### Density, volume per atom and formation energy in a set of crystals of three elements

Using VASP at the PBEsol level, I obtained the density, volume per atom and formation energy for 12 crystals of three elements, as tabulated below. The column of mean atomic masses reflects only the composition given by each formula, not the calculations.

\begin{tabular}{lrrrrr}
\hline
crystal & structure & density (g/cm³) & volume per atom (Å³) & mean atomic mass (u) & formation energy (eV/atom) \\
\hline
Hg3AsP & P-6m2 & 9.2 & 25.61 & 142 & 0.2389 \\
GaAgTe2 & Ima2 & 6.0 & 30.17 & 108 & -0.1668 \\
SiGe4Sn & P2\_1 & 5.1 & 23.90 & 73 & 0.0359 \\
FeCo2Pd & C2/m & 9.7 & 12.02 & 70 & 0.1617 \\
TiAlO3 & P6\_3/mmc & 4.0 & 10.23 & 25 & -2.8318 \\
Ag7Au2Sn3 & P3m1 & 11.1 & 18.79 & 125 & 0.0628 \\
NbAg3Se4 & Imm2 & 6.1 & 24.98 & 92 & -0.2272 \\
Ti2RuOs & Heusler & 11.3 & 14.23 & 97 & -0.7407 \\
In3Au2Pd & Cmmm & 11.1 & 21.04 & 141 & -0.2064 \\
Ti2AlCo & P4/mmm & 5.4 & 14.05 & 45 & -0.3093 \\
WMoSe6 & P4/mmm & 5.4 & 29.22 & 94 & 0.2135 \\
Al2CoNi & P3m1 & 5.7 & 12.57 & 43 & -0.1169 \\
\hline
\end{tabular}

Of all entries, GaAgTe2 has the largest volume per atom (30.17 Å³) and TiAlO3 the smallest (10.23 Å³). Crystals with a higher mean atomic mass tend to have a larger volume per atom as well. An exception is found for In3Au2Pd and WMoSe6: the mean atomic mass of In3Au2Pd is higher (141 u against 94 u), yet its volume per atom is smaller (21.04 Å³ against 29.22 Å³). Among the crystals, 3 contain aluminium. Their mean volume per atom is 12.28 Å³, compared with 22.22 Å³ for the others.